Table of density of states near the Fermi level, mean nearest-neighbour distance and surface energy for films that contain platinum

Each row gives one of 9 films that contain platinum, with the density of states near the Fermi level, mean nearest-neighbour distance and surface energy calculated with PBEsol in GPAW 26.7.0.

| crystal | crystal structure | film | DOS within 0.2 eV of the Fermi level (states/eV per atom) | mean nearest-neighbour distance (Å) | surface energy (J/m²) |
|---|---|---|---|---|---|
| PtRu2(001) | Immm | 16.3 Å | 1.3 | 2.6269 | 3.65 |
| TaAl2Pt(010) | Pmc2_1 | 5.7 Å | 1.1 | 2.6022 | 2.45 |
| Pt3Ge(010) | C2/m | 3.9 Å | 0.8 | 2.3982 | 2.02 |
| ZrPtSi2(010) | Pmc2_1 | 13.8 Å | 0.7 | 2.5363 | 2.53 |
| CoPtSiGe(001) | P2_1 | 5.5 Å | 0.6 | 2.3681 | 1.14 |
| PtSn(10-10) | NiAs type | 3.6 Å | 0.5 | 2.6380 | 1.10 |
| Al2Pt(110) | antifluorite | 8.3 Å | 0.4 | 2.5036 | 1.50 |
| PdPtSi2(010) | Pmn2_1 | 11.1 Å | 0.3 | 2.4111 | 1.79 |
| Pt2SiGe(100) | Pmma | 4.9 Å | 0.2 | 2.4487 | 0.82 |

The highest density of states near the Fermi level is found for PtRu2(001) and the lowest for Pt2SiGe(100), with 1.3 states/eV per atom and 0.2 states/eV per atom. In most cases, a crystal with a higher density of states near the Fermi level also has a higher surface energy. Compared with PdPtSi2(010), CoPtSiGe(001) has the higher density of states near the Fermi level (0.6 states/eV per atom against 0.3 states/eV per atom) and still the lower surface energy (1.14 J/m² against 1.79 J/m²). Averaged over the 4 crystals that contain silicon, the density of states near the Fermi level is 0.4 states/eV per atom, against 0.8 states/eV per atom for the rest.